Computed values for crystals that contain scandium: Poisson's ratio, bulk modulus and volume per atom

For 12 crystals that contain scandium, the Poisson's ratio, bulk modulus and volume per atom were calculated with PBEsol, using VASP 6.6.1, and are collected in the table below.

| crystal | Poisson's ratio | bulk modulus (GPa) | volume per atom (Å³) |
|---|---|---|---|
| ScGaO3 (R3c) | 0.32 | 187.1 | 10.618 |
| Sc4InN5 (C2/m) | 0.22 | 205.3 | 11.473 |
| ScZn (CsCl type) | 0.26 | 83.6 | 18.006 |
| LaScAl2O6 (P-3m1) | 0.33 | 176.6 | 11.776 |
| Sc2AlInN4 (P2/m) | 0.25 | 212.4 | 10.871 |
| Sc2CuRu (P4/mmm) | 0.31 | 128.0 | 16.165 |
| Sc2AlInSi4O14 (C2) | 0.34 | 164.7 | 11.146 |
| YSc5N6 (P4/mmm) | 0.20 | 200.3 | 11.763 |
| LaScP2 (P4/mmm) | 0.24 | 82.5 | 22.749 |
| YSc4N5 (I4/m) | 0.20 | 202.4 | 11.837 |
| ScHfCo4Si4 (Cmmm) | 0.26 | 189.2 | 13.095 |
| ScGaAsP (P3m1) | 0.41 | 65.9 | 24.245 |

Of the crystals in the table, Sc2AlInN4 has the highest bulk modulus (212.4 GPa) and ScGaAsP has the lowest bulk modulus (65.9 GPa). As a tendency, a larger volume per atom goes with a lower bulk modulus. A few crystals may depart from it.

The trend does not hold for YSc4N5 and Sc2AlInSi4O14. Although YSc4N5 has the larger volume per atom, 11.837 Å³ compared with 11.146 Å³, its bulk modulus of 202.4 GPa is higher than that of Sc2AlInSi4O14, 164.7 GPa. Averaged over the 4 crystals that contain nitrogen, the bulk modulus comes to 205.1 GPa, compared with 134.7 GPa for the rest.